We calculate the minimum direct gaps of 13 crystals of three elements. We use HSE06+D3(BJ)-ATM and run the calculations in the unnamed plane-wave code. The table below shows the results. r2SCAN provides the relaxed structures. The calculations here start from them. The column of mean atomic mass needs no calculation. The formula determines it.

```
crystal   structure  mean atomic mass (u)  minimum direct gap (eV)
K6Si2O7      P2_1/c                  26.9                      5.3
NbVO5            Cm                  32.0                      3.6
Ca3SiS         P3m1                  36.1                      1.4
Ca3SiSe        P3m1                  45.5                      1.5
GaInO3         C2/m                  46.5                      3.2
Ca3SiTe       P-6m2                  55.2                      1.0
YTaO4         P-4m2                  55.6                      4.3
LaClO        P4/nmm                  63.5                      5.7
Ga3AlAs4      P-43m                  67.0                      1.6
GaIn4P5         R3m                  68.4                      1.3
Cd4SeS3          Pm                  78.1                      1.8
MoTeS           R3m                  85.2                      1.8
MgZn2Te3       Imm2                  89.6                      2.5
```

In this table the minimum direct gap and the mean atomic mass show no clear relation. The 5 crystals that contain oxygen have a mean minimum direct gap of 4.4 eV. The others have a mean of 1.6 eV. LaClO has the largest minimum direct gap in the table, at 5.7 eV. Ca3SiTe has the smallest, at 1.0 eV.